The table lists the distance to the site's neighbours and density of states near the Fermi level of 10 hafnium-doped crystals, calculated with r2SCAN in the unnamed code.

```
crystal    crystal structure                      defect  mean distance to neighbours (Å)  DOS within 0.4 eV of the Fermi level (states/eV per atom)
TaNbN2                 P-6m2  Hf-doped, cell of 36 atoms                            2.242                                                      0.208
Au                       fcc  Hf-doped, cell of 27 atoms                            2.895                                                      0.345
Nb2GaC              P6_3/mmc  Hf-doped, cell of 32 atoms                            2.233                                                      0.383
Ta2NbWMo2               Cmm2  Hf-doped, cell of 24 atoms                            2.822                                                      0.730
ScNi2            cubic Laves  Hf-doped, cell of 24 atoms                            2.864                                                      0.742
NbIr                  P4/mmm  Hf-doped, cell of 32 atoms                            2.867                                                      0.783
Ir                       fcc  Hf-doped, cell of 27 atoms                            2.725                                                      0.856
NbCr2            cubic Laves  Hf-doped, cell of 24 atoms                            2.913                                                      0.938
V3Pt                   Pm-3n  Hf-doped, cell of 32 atoms                            2.852                                                      1.119
Pd                       fcc  Hf-doped, cell of 27 atoms                            2.758                                                      1.414
```

The density of states near the Fermi level peaks at 1.414 states/eV per atom for Hf-doped Pd and bottoms out at 0.208 states/eV per atom for Hf-doped TaNbN2. The table reveals no clear link between the density of states near the Fermi level and the distance to the site's neighbours.